### Table of work function and surface energy for films that contain bismuth

The table lists the work function and surface energy of 9 films that contain bismuth. All values were calculated with PBEsol in VASP.

| crystal | crystal structure | film | work function (eV) | surface energy (J/m²) |
|---|---|---|---|---|
| Ba2Ag2BiP(11-20) | P-6m2 | 7.1 Å | 3.66 | 0.72 |
| Mg4GaBi(11-20) | R-3m | 7.0 Å | 3.89 | 0.69 |
| Li4InAg2Bi(11-20) | R3m | 7.0 Å | 3.79 | 0.69 |
| Li4Ag2PbBi(11-20) | R3m | 4.7 Å | 3.75 | 0.60 |
| FeBiI(100) | Pmn2_1 | 5.6 Å | 4.26 | 0.50 |
| Ba2Bi(100) | I4/mmm | 10.4 Å | 2.16 | 0.40 |
| K5Sr2Bi3(100) | I4/mmm | 8.6 Å | 2.54 | 0.36 |
| Bi3Se2S(11-20) | P-3m1 | 4.5 Å | 3.65 | 0.31 |
| InBi(001) | P4/nmm | 19.5 Å | 4.32 | 0.29 |

For these crystals, the surface energy does not follow the work function in any clear way. Ba2Ag2BiP(11-20) and Bi3Se2S(11-20) have almost the same work function, 3.66 eV and 3.65 eV. But their surface energy is clearly different: 0.72 J/m² for Ba2Ag2BiP(11-20) and 0.31 J/m² for Bi3Se2S(11-20). Taking only the 3 crystals that contain silver, the mean surface energy is 0.67 J/m². Taking all the others, it is 0.42 J/m². Ba2Ag2BiP(11-20) has the highest surface energy in the table, at 0.72 J/m². InBi(001) has the lowest surface energy, at 0.29 J/m².